Formation energy, lattice parameter a, density and density of states near the Fermi level for a set of crystals of space group Imm2 that contain selenium

I ran r2SCAN calculations in VASP for 6 crystals of space group Imm2 that contain selenium, and the table below gives the formation energy, lattice parameter a, density and density of states near the Fermi level that came out of them.

| crystal | formation energy (eV/atom) | a (Å) | density (g/cm³) | DOS within 0.2 eV of the Fermi level (states/eV per atom) |
|---|---|---|---|---|
| Cu2GeSe3 | -0.30 | 3.986 | 5.600 | 0.127 |
| PtGe2Te2Se | -0.01 | 4.470 | 7.345 | 0.231 |
| BiSb3Te4Se2 | 0.02 | 4.243 | 6.728 | 0.537 |
| BiP3Te4Se2 | 0.24 | 4.014 | 6.210 | 0.459 |
| Au2GeSe3 | -0.05 | 4.261 | 7.697 | 0.261 |
| BiAs3Te4Se2 | 0.10 | 4.184 | 6.697 | 0.482 |

The density of states near the Fermi level follows the formation energy fairly well, in the sense that crystals whose formation energy is higher mostly have a higher density of states near the Fermi level too. An example that does not follow the pattern is BiP3Te4Se2, whose formation energy of 0.24 eV/atom exceeds the 0.02 eV/atom of BiSb3Te4Se2, while the density of states near the Fermi level of BiP3Te4Se2 (0.459 states/eV per atom) is lower than that of BiSb3Te4Se2 (0.537 states/eV per atom). Take BiP3Te4Se2 0.459 states/eV per atom, BiAs3Te4Se2 0.482 states/eV per atom, BiSb3Te4Se2 0.537 states/eV per atom, where one element moves down its group and the rest stay the same. The density of states near the Fermi level goes up at every step. Of all the crystals in the table, BiSb3Te4Se2 has the highest density of states near the Fermi level, at 0.537 states/eV per atom, while Cu2GeSe3 has the lowest, at 0.127 states/eV per atom. The 3 crystals that contain germanium have a mean density of states near the Fermi level of 0.206 states/eV per atom, while the others average 0.493 states/eV per atom.